# Data set on crystals of three elements: net spin moment per atom and volume per atom

This section reports the net spin moment per atom and volume per atom of 19 crystals of three elements. The values were calculated with VASP 6.6.1, using PBE. No calculation is involved in the mean atomic mass, which is determined by the formula.

```
crystal       structure  mean atomic mass (u)  net moment per atom (μB)  volume per atom (Å³)
V2OsB2           P4/mnc                    63                      0.00                 10.25
YMnGe3             Cmmm                    72                      0.00                 19.21
HfFeP              Pnma                    88                      0.00                 13.62
CdFeO2             Pmmm                    50                      0.00                 12.08
Mn2TeS             C2/m                    67                      0.00                 20.12
V4MoAs3          I4/mcm                    66                      0.00                 14.28
Nb3Ga6Fe2          Pmmn                    74                      0.00                 15.36
LuNiSn4            Cmmm                   118                      0.00                 23.16
Ag2PtIr            Pmm2                   151                      0.05                 16.18
Zn6CuO7            Imm2                    41                      0.07                 12.33
Cr2CoP3              Pm                    43                      0.08                 12.03
AlCoCu               Pm                    50                      0.20                 12.37
Ca2LiNi7          P-4m2                    50                      0.23                 15.08
V3Ni5C2          P4/mbm                    47                      0.25                 10.27
TaCrO4            I-4m2                    49                      0.50                 12.28
TiFeSn     half-Heusler                    74                      0.51                 18.31
Rb2MnS2            Ibam                    58                      1.00                 30.51
Mn6AlSn           P-6m2                    59                      1.35                 13.13
Mn3CdTe4            R3m                    98                      1.88                 33.31
```

Of the crystals listed, Mn3CdTe4 has the largest volume per atom, 33.31 Å³, and V2OsB2 has the smallest volume per atom, 10.25 Å³. When the crystals are compared in pairs, the one with the larger volume per atom usually also has the higher mean atomic mass. Compare Rb2MnS2 and HfFeP: the volume per atom is larger for Rb2MnS2 (30.51 Å³ against 13.62 Å³), whereas the mean atomic mass of Rb2MnS2 is lower (58 u against 88 u). This does not follow the tendency. For Zn6CuO7 and V2OsB2, the tendency is not followed either. Zn6CuO7 is found to have the larger volume per atom of the two (12.33 Å³ and 10.25 Å³, respectively), whereas the mean atomic mass calculated for Zn6CuO7 (41 u) is lower than that calculated for V2OsB2 (63 u). A mean volume per atom of 23.26 Å³ is obtained for the 5 crystals that contain manganese, compared with 14.11 Å³ for the others.